For 13 crystals that contain selenium, the table gives the minimum optical phonon frequency, elastic constant C33 and longitudinal speed of sound that PET-OMat-S calculations in UPET 0.3.1 yield.

```
crystal            min. optical phonon at Γ (cm⁻¹)  C33 (GPa)  longitudinal speed of sound (km/s)
Mg6CdTe4Se3 (R3m)                             20.0      64.45                               3.812
MgHg4SeS4 (R3m)                               20.4      80.94                               3.308
Mg2Cd3SeS4 (R3m)                              29.8      87.07                               4.432
Sn2PbTe2Se (P3m1)                             32.7      29.92                               2.654
Zn6Se5S (P3m1)                                32.8     111.89                               4.356
Be4CdSe5 (I-4m2)                              50.4     112.30                               5.031
MgPbTeSe (R3m)                                58.1      71.39                               3.402
Mg3Se2S (I-4m2)                               69.6      60.26                               4.960
V4SeS7 (R3m)                                  81.8      90.32                               4.475
Fe2TeSe (P-6m2)                               83.4      59.57                               3.348
Al2TeSe4 (I4/m)                               98.2      70.52                               3.270
ZnBe3Se3S (R3m)                              105.5     148.44                               5.657
TiWSe2 (P-3m1)                               121.3     246.56                               5.149
```

The elastic constant C33 and the longitudinal speed of sound tend to rise together: a higher elastic constant C33 usually comes with a higher longitudinal speed of sound. MgHg4SeS4 runs against this tendency: its elastic constant C33 is higher than that of Mg3Se2S (80.94 GPa against 60.26 GPa), yet its longitudinal speed of sound is lower (3.308 km/s against 4.960 km/s). Compare Al2TeSe4 with Fe2TeSe as well. Here the higher elastic constant C33 belongs to Al2TeSe4 (70.52 GPa, while Fe2TeSe has 59.57 GPa), and still Al2TeSe4 shows a lower longitudinal speed of sound, namely 3.270 km/s against 3.348 km/s. With 60.26 GPa and 59.57 GPa, Mg3Se2S and Fe2TeSe almost match in elastic constant C33, yet they reach a longitudinal speed of sound of 4.960 km/s and 3.348 km/s.